## Crystals of space group I-42d: band gap, density and volume per atom

The table lists band gap, density and volume per atom for 14 crystals of space group I-42d, calculated with SG4 in VASP. Mean atomic mass is given for reference and is fixed by the formula of each crystal.

```
crystal  mean atomic mass (u)  band gap (eV)  density (g/cm³)  volume per atom (Å³)
CuSiP2                     38          0.000            3.668                17.384
CdPbAs2                   117          0.000            6.625                29.416
InCuSe2                    84          0.000            5.803                24.058
CdPbP2                     95          0.000            6.000                26.399
MgGeBi2                   129          0.000            6.324                33.797
MgGeSb2                    85          0.331            4.569                30.932
MgGeAs2                    62          0.711            4.189                24.459
ZnSnP2                     62          0.885            4.610                22.157
Cd2GeO4                    52          1.085            5.950                14.411
MgGeP2                     40          1.193            3.037                21.720
Zn2GeO4                    38          1.938            5.248                12.087
MgGeN2                     31          2.581            4.439                11.687
Mg2GeO4                    26          3.301            3.653                12.029
SiO2                       20          5.954            2.140                15.543
```

Mean band gap: 3.070 eV for the 4 crystals that contain oxygen, 0.570 eV for the remaining ones. Crystals with a higher mean atomic mass tend to have a smaller band gap. Compared with CuSiP2, MgGeAs2 has a higher mean atomic mass (62 u against 38 u) but a larger band gap (0.711 eV against 0.000 eV), contrary to the tendency.